**A table of Young's modulus and density for crystals that contain sulfur**

We calculated the Young's modulus and density of 9 crystals that contain sulfur with Stillinger-Weber, using LAMMPS. The table shows the results.

| crystal | structure | Young's modulus (GPa) | density (g/cm³) |
|---|---|---|---|
| Cd3SeS2 | I-4m2 | 93.06 | 5.2 |
| CdHg3TeS3 | P3m1 | 59.07 | 7.2 |
| Zn3TeS2 | Cmc2_1 | 92.42 | 4.7 |
| Zn3Hg3Se2S4 | P1 | 76.20 | 6.4 |
| Zn4TeS3 | Amm2 | 92.96 | 4.5 |
| Zn2HgS3 | I-4m2 | 59.62 | 5.5 |
| ZnCd5SeS5 | P2 | 94.10 | 4.9 |
| Cd5HgSe2S4 | P3m1 | 86.74 | 5.6 |
| Zn2CdTe2S | Cm | 73.93 | 5.4 |

Crystals with a higher density mostly have a lower Young's modulus. Cd3SeS2 goes against this tendency: its density is higher than that of Zn3TeS2 (5.2 g/cm³ against 4.7 g/cm³), yet its Young's modulus is higher (93.06 GPa against 92.42 GPa).